# Crystals of three elements: densities of states at the Fermi level

For 7 crystals of three elements, the table gives densities of states at the Fermi level as calculated with PBEsol in FLEUR. The crystal structures were relaxed beforehand with another method, LDA. Only the formula is needed for the mean atomic mass, so this column is not a calculated result.

| crystal | structure | mean atomic mass (u) | DOS at the Fermi level (states/eV per atom) |
|---|---|---|---|
| NiPdSn2 | Pmn2_1 | 101 | 0.26 |
| Al2CuRu | P4/mmm | 55 | 0.31 |
| Ag2Au3Pt | P4mm | 167 | 0.35 |
| ZrNbN2 | P4/mmm | 53 | 0.41 |
| ZrNbN2 | I4_1/amd | 53 | 0.41 |
| Al2CoRu | P4/mmm | 53 | 0.57 |
| PtRh2Ru3 | P3m1 | 117 | 1.16 |

Here, knowing the mean atomic mass of a crystal says little about its density of states at the Fermi level. The 3 crystals that contain ruthenium have a mean density of states at the Fermi level of 0.68 states/eV per atom, the others one of 0.36 states/eV per atom.